Using SevenNet-l3i5 in SevenNet, we calculated the elastic constant C44 and Young's modulus of 14 crystals that contain silicon, and the results are listed below.

```
crystal                C44 (GPa)  Young's modulus (GPa)
Co2Ni2SiGe (P3m1)           36.8                   93.3
Pt2Si (antifluorite)        28.8                   48.8
CeNi2SiGe (I4mm)            49.2                  121.9
Cd2SiSnP4 (I-4)             30.4                   62.7
Ti2SiN (R3m)                90.1                  218.2
NbSi7C8 (R3m)               73.3                  262.2
TiSiPb2O6 (P4/mmm)         115.5                  244.3
NiRuSi (half-Heusler)        7.8                   32.2
Ni4Si3Ge (R3)               25.0                   82.8
Ru8Si7Ge (R3)               48.6                  142.4
GdPdRuSi2 (I-4m2)           46.6                  121.0
Mg2Si (antifluorite)        24.9                   65.4
PdPtSi (half-Heusler)       31.9                  103.6
Ir8Si7Ge (R3)               33.0                  100.6
```

The table spans Young's modulus values from 32.2 GPa for NiRuSi up to 262.2 GPa for NbSi7C8. A higher Young's modulus mostly comes with a higher elastic constant C44 in this table, though not in every case. Exceptions exist. Take Ni4Si3Ge: its Young's modulus, 82.8 GPa, is higher than that of Cd2SiSnP4, 62.7 GPa. Yet its elastic constant C44, 25.0 GPa, is lower than that of Cd2SiSnP4, 30.4 GPa.